The table lists 11 films with (010) faces with their work function and density of states near the Fermi level. All values were calculated with optB86b-vdW in VASP. All structures come from an earlier relaxation with PBEsol.

| crystal | crystal structure | film | work function (eV) | DOS within 0.2 eV of the Fermi level (states/eV per atom) |
|---|---|---|---|---|
| CuAg2Sn(010) | P2_1/m | 9.1 Å | 4.6 | 0.26 |
| W3Si5Ge(010) | Fmm2 | 20.5 Å | 4.5 | 0.37 |
| TaWSi4(010) | Cmmm | 8.0 Å | 4.4 | 0.38 |
| Ni2SiGe(010) | Pmc2_1 | 16.9 Å | 4.5 | 0.43 |
| NiPdGe2(010) | Pmn2_1 | 11.2 Å | 4.7 | 0.44 |
| PtGe2(010) | Pnnm | 6.2 Å | 4.8 | 0.53 |
| CoNiSiGe(010) | Pmn2_1 | 10.5 Å | 4.8 | 0.67 |
| Nb2GeS(010) | Imm2 | 3.5 Å | 4.8 | 0.88 |
| FeCo(010) | Cmmm | 16.0 Å | 5.1 | 0.99 |
| CrMo(010) | Cmmm | 6.4 Å | 4.9 | 1.16 |
| VNi2(010) | Immm | 8.8 Å | 4.7 | 1.27 |

The work function ranges from 4.4 eV for TaWSi4(010) to 5.1 eV for FeCo(010). In general, a larger work function goes with a higher density of states near the Fermi level. An exception to the trend: PtGe2(010) has a larger work function than VNi2(010) (4.8 eV against 4.7 eV), but a lower density of states near the Fermi level (0.53 states/eV per atom against 1.27 states/eV per atom). The 4 crystals that contain silicon have a mean work function of 4.5 eV. The others have a mean of 4.8 eV.